### Calculated density of states near the Fermi level and formation energy of crystals of three elements

Below are 20 crystals of three elements. Their density of states near the Fermi level and formation energy were calculated with PBEsol. The program was GPAW. The mean atomic mass comes from the formula alone. No calculation was needed for it.

| crystal | structure | DOS within 0.2 eV of the Fermi level (states/eV per atom) | formation energy (eV/atom) | mean atomic mass (u) |
|---|---|---|---|---|
| Cd3Te2Se | I4/mmm | 0.347 | -0.308 | 111.90 |
| TiTa2Ru3 | P4/mmm | 0.889 | -0.436 | 118.83 |
| CuPdSn8 | C222 | 0.400 | -0.159 | 111.96 |
| HfMo3N4 | C2/m | 0.371 | -0.845 | 65.30 |
| Co4SiGe | P-6m2 | 0.966 | -0.289 | 56.07 |
| Zn3SiS | P3m1 | 0.171 | -0.065 | 51.26 |
| TiVGe2 | Imm2 | 0.690 | -0.362 | 61.02 |
| Ag3Hg3Sn2 | Pmm2 | 0.332 | 0.042 | 145.35 |
| MoSnS4 | P-4m2 | 0.798 | -0.255 | 57.15 |
| AlCu6Si | Pmm2 | 0.263 | -0.156 | 54.54 |
| In2Au3Bi | C2/m | 0.378 | -0.050 | 171.59 |
| MgSiSb2 | P4/mmm | 0.520 | 0.164 | 73.98 |
| HfSiSe4 | P-4m2 | 0.166 | -0.512 | 87.08 |
| TiMoSi2 | Imm2 | 0.417 | -0.466 | 50.00 |
| Zr2TiN3 | I4/mmm | 0.368 | -1.895 | 45.39 |
| Hf3NbN2 | Amm2 | 0.381 | -1.265 | 109.40 |
| TaSeO | Pmn2_1 | 0.568 | -1.413 | 91.97 |
| NaRu3Si2 | P6/mmm | 1.014 | -0.012 | 63.73 |
| Lu2BiAs | R-3m | 0.192 | -1.084 | 158.46 |
| Li2AgP | P6_3/mmc | 0.077 | -0.503 | 38.18 |

NaRu3Si2 has the highest density of states near the Fermi level, with 1.014 states/eV per atom. Li2AgP has the lowest, with 0.077 states/eV per atom. Compare the formation energy with the density of states near the Fermi level. No clear pattern appears.